For each of 10 films with (001) faces, the table gives work function and density of states near the Fermi level. The values come from calculations with PBE, carried out in CP2K 2026.2. All structures had been relaxed with PBEsol before these calculations.

| crystal | crystal structure | film | work function (eV) | DOS within 0.2 eV of the Fermi level (states/eV per atom) |
|---|---|---|---|---|
| CrSb2(001) | Pnnm | 4.7 Å | 3.876 | 0.451 |
| TiN(001) | rock salt | 8.4 Å | 2.700 | 0.552 |
| NbC(001) | rock salt | 13.3 Å | 3.900 | 0.329 |
| WO2(001) | rutile | 4.0 Å | 3.099 | 0.278 |
| ZrN(001) | rock salt | 6.8 Å | 2.348 | 0.295 |
| HfTa2Pt2Si4(001) | – | 13 Å, Pt at the surface | 4.870 | 0.565 |
| TaB(001) | Cmcm | 6.3 Å | 3.646 | 0.362 |
| TiSi(001) | Pnma | 5.0 Å | 4.391 | 1.213 |
| Ti3CN2(001) | Immm | 4.5 Å | 3.120 | 0.320 |
| AuSn4(001) | Ccce | 12.9 Å | 4.199 | 0.473 |

Where the work function is larger, the density of states near the Fermi level is mostly higher as well. The tendency does not hold in every case. Compare NbC(001) and TiN(001): the former has the larger work function (3.900 eV against 2.700 eV), but its density of states near the Fermi level is lower (0.329 states/eV per atom against 0.552 states/eV per atom). The highest density of states near the Fermi level in the table belongs to TiSi(001) (1.213 states/eV per atom), the lowest density of states near the Fermi level to WO2(001) (0.278 states/eV per atom).